The table lists density of states near the Fermi level and Fermi velocity for 14 crystals that contain silicon, all calculated with PBE in VASP. All structures come from an earlier relaxation with PBEsol, a different method.

```
crystal     structure  DOS within 0.2 eV of the Fermi level (states/eV per atom)  mean Fermi velocity (×10⁵ m/s)
SiC         rock salt                                                      0.137                            4.61
CoSi2        fluorite                                                      0.342                            7.50
CdSiBi2          P3m1                                                      0.464                            4.24
MgCdSi          I-4m2                                                      0.473                            6.99
Sc2SiGe          Amm2                                                      0.503                            4.42
ZrTaSi2          Pmmm                                                      0.532                            5.72
TaSiSnC          Pmm2                                                      0.540                            3.78
Ti2SiGe          Pmmm                                                      0.576                            3.84
Si2Sn    antifluorite                                                      0.589                           11.07
TiVSi2           Immm                                                      0.633                            4.13
HfCo2Si        P4/mmm                                                      0.709                            2.90
Fe3Si           Fm-3m                                                      0.782                            2.40
HgRu2Si        P4/mmm                                                      1.069                            3.15
VNiSi    half-Heusler                                                      1.300                            1.45
```

The density of states near the Fermi level and the Fermi velocity tend to move in opposite directions: a crystal whose density of states near the Fermi level is higher usually has a lower Fermi velocity. Si2Sn runs against this: its density of states near the Fermi level is higher than that of CdSiBi2 (0.589 states/eV per atom against 0.464 states/eV per atom), yet its Fermi velocity, 11.07 ×10⁵ m/s, is higher than the 4.24 ×10⁵ m/s of CdSiBi2. At the top of the range, VNiSi reaches a density of states near the Fermi level of 1.300 states/eV per atom. At the bottom stands SiC with 0.137 states/eV per atom.